## Surface energy and mean nearest-neighbour distance of films with (001) faces

For 12 films with (001) faces, the surface energy and mean nearest-neighbour distance were calculated at the PET-OMat-S level in UPET. The results are tabulated below.

| crystal | crystal structure | film | surface energy (J/m²) | mean nearest-neighbour distance (Å) |
|---|---|---|---|---|
| SiO2(001) | rutile | 12.1 Å | 2.545 | 1.733 |
| Ti2N(001) | rutile | 4.6 Å | 2.567 | 1.960 |
| Ni2Cu3(001) | C2/m | 3.9 Å | 2.389 | 2.424 |
| Mo3Si4Ge2(001) | C2/m | 6.2 Å | 1.692 | 2.599 |
| CdSbS2Cl(001) | Pnma | 19.2 Å | 0.223 | 2.539 |
| Fe(001) | bcc | 12.6 Å | 2.666 | 2.453 |
| Mo(001) | bcc | 9.4 Å | 3.141 | 2.638 |
| TaNb2CN2(001) | Immm | 18.7 Å | 1.418 | 2.164 |
| CdCl2(001) | Pnnm | 3.9 Å | 0.070 | 2.554 |
| MgSiO3(001) | Pnma | 9.5 Å | 1.259 | 1.826 |
| AlNi(001) | P2_13 | 4.6 Å | 1.788 | 2.355 |
| Al(001) | fcc | 22.2 Å | 0.903 | 2.852 |

The upper end of the mean nearest-neighbour distance range was 2.852 Å, for Al(001). The lower end was 1.733 Å, for SiO2(001). Across these crystals, the surface energy gave no useful indication of the mean nearest-neighbour distance.